Mean nearest-neighbour distance and density of elemental crystals

Listed below are the mean nearest-neighbour distance and density of 14 elemental crystals, as calculated with r2SCAN+D3(BJ) in VASP.

```
crystal  structure  mean nearest-neighbour distance (Å)  density (g/cm³)
As            R-3m                               2.5152             5.76
Se            Pbam                               2.3319             5.35
La             hcp                               3.6809             6.30
Ag        P6_3/mmc                               2.8800            10.58
Se           Pm-3m                               2.7967             6.00
Ca             fcc                               3.9132             1.57
P             Pa-3                               1.8908             1.47
As           Pm-3m                               2.6880             6.41
Sb             fcc                               3.3476             7.62
S           C222_1                               1.9767             2.15
K              bcc                               4.5837             0.88
Se            R-3m                               2.1578             5.09
Sn        P6_3/mmc                               2.8246             5.66
Sn           Pm-3m                               3.0371             7.04
```

Knowing the mean nearest-neighbour distance of a crystal here does not tell you much about its density.